The band gap and electron affinity of 12 films with (11-20) faces were calculated with PBE0@PBE, using GPAW, and are collected in the table. The calculations used structures previously relaxed with PBE.

```
crystal           crystal structure                    film  band gap (eV)  electron affinity (eV)
Mg2PBr(11-20)                   R3m                  16.9 Å           2.26                   3.661
Al3In2N5(11-20)                   –  8 Å, In at the surface           2.43                   3.574
Al2SbAs(11-20)                  R3m                   8.5 Å           2.14                   3.598
Si3Ge(11-20)                   P3m1         3.9 Å, H-capped           4.31                   2.042
SiC(11-20)                 wurtzite         6.2 Å, H-capped           5.11                   1.180
CdZnS2(11-20)                   R3m                   8.0 Å           3.67                   3.504
CdPbSeS(11-20)                  R3m                  10.6 Å           3.04                   3.111
SnPbSeS(11-20)                  R3m                   6.4 Å           1.45                   3.534
MgZnCdTe3(11-20)               P3m1                   6.8 Å           3.25                   3.058
AlGaO3(11-20)                   R-3                   9.9 Å           4.68                   4.137
YAlO3(11-20)                   R-3c                   8.0 Å           6.25                   1.795
LaLuO3(11-20)                  P3m1                   5.6 Å           4.87                   0.965
```

- A larger band gap generally goes with a smaller electron affinity in this set.
- The tendency does not hold for AlGaO3(11-20) relative to CdPbSeS(11-20): with 4.68 eV against 3.04 eV, AlGaO3(11-20) has the larger band gap, but its electron affinity of 4.137 eV is larger than that of CdPbSeS(11-20), 3.111 eV.
- Another exception is found in Mg2PBr(11-20) relative to SnPbSeS(11-20): the band gap is larger for Mg2PBr(11-20) (2.26 eV versus 1.45 eV), whereas the electron affinity is larger for Mg2PBr(11-20) (3.661 eV versus 3.534 eV).
- Averaged over the 3 crystals that contain oxygen, the band gap is 5.27 eV. For the remaining crystals, the mean is 3.07 eV.
- YAlO3(11-20) has the largest band gap in the table (6.25 eV), and SnPbSeS(11-20) the smallest band gap (1.45 eV).